Calculated values of mean nearest-neighbour distance, lattice parameter b and density are given for 12 crystals of space group P2/m that contain sulfur. The calculations used PET-OMat-S+D3(BJ) in UPET.

| crystal | mean nearest-neighbour distance (Å) | b (Å) | density (g/cm³) |
|---|---|---|---|
| W2SeS3 | 2.43 | 3.18 | 8.25 |
| Sb2TeSeS | 2.80 | 4.12 | 5.84 |
| Sn2TeSe2S | 2.72 | 3.87 | 5.88 |
| ZrPtS4 | 2.45 | 3.60 | 5.76 |
| Mo2Se3S | 2.46 | 3.24 | 6.66 |
| HfTiS4 | 2.45 | 3.50 | 4.93 |
| HfSeS | 2.58 | 3.66 | 6.97 |
| HfPtS4 | 2.44 | 3.59 | 6.99 |
| BiSbSe2S | 2.82 | 4.03 | 6.54 |
| HfSnS4 | 2.55 | 3.62 | 5.30 |
| ZrHf3S8 | 2.54 | 3.61 | 5.66 |
| ZrHfS4 | 2.54 | 3.62 | 5.08 |

The density of W2SeS3 is the highest in the table, at 8.25 g/cm³, and that of HfTiS4 the lowest, at 4.93 g/cm³. In this table the density and the lattice parameter b show no clear relation. Averaged over the 6 crystals that contain selenium, the density is 6.69 g/cm³. The remaining crystals average 5.62 g/cm³. The density is almost equal for Mo2Se3S and BiSbSe2S, at 6.66 g/cm³ and 6.54 g/cm³, yet their lattice parameter b differs clearly, 3.24 Å against 4.03 Å.